## Calculated maximum zone-centre phonon frequency without LO shift, density and minimum optical phonon frequency of crystals that contain aluminium

The entries of the following table give the maximum zone-centre phonon frequency without LO shift, density and minimum optical phonon frequency of 17 crystals that contain aluminium, as computed with GFN1-xTB in tblite 0.8.0.

```
crystal      structure  max. phonon at Γ, no LO shift (cm⁻¹)  density (g/cm³)  min. optical phonon at Γ (cm⁻¹)
AlB4P2N3            Cm                                1167.0             2.25                             -220
Al4GaAsP4          R3m                                 424.1             2.89                               49
Al7As2P3N2          Cm                                 491.3             2.96                               60
Al5In2P7         I-4m2                                 397.1             3.02                               46
Al2Ga3P5           R3m                                 403.9             3.15                               52
Al3BAs2P2         P3m1                                 606.6             3.27                               50
Al3As2P         Cmc2_1                                 404.7             3.37                               56
Al4As3P             Cm                                 392.9             3.50                               48
Al3Ga3As2P4       Pmm2                                 402.1             3.53                               52
AlInP2           P-4m2                                 367.8             3.56                               68
AlGaIn4P6         P3m1                                 384.3             4.15                               33
Al3Ga2As5          R3m                                 359.1             4.37                               35
GaAlAs2          P-4m2                                 328.1             4.49                               57
AlB6As3N4           Cm                                1008.4             4.64                               78
AlB3As3N          P3m1                                 832.9             4.67                             -330
Al2Ga3InAs6       P31m                                 353.1             4.92                               34
AlGa5SbAs5          Pm                                 345.1             4.94                               20
```

The two ends of the range in minimum optical phonon frequency are marked by AlB6As3N4, with 78 cm⁻¹, and by AlB3As3N, with -330 cm⁻¹. The minimum optical phonon frequency and the density do not appear to be related in any consistent way for these crystals. Taking the 4 crystals that contain boron as one group, their mean minimum optical phonon frequency comes to -106 cm⁻¹, against 47 cm⁻¹ for all other crystals in the table. It is worth reading the phonon table with one convention in mind. Imaginary frequencies are listed as negative numbers, and a structure that has one is not stable in this form. Some of these crystals exist only on paper, and calculations of this kind do not reveal whether they can be made.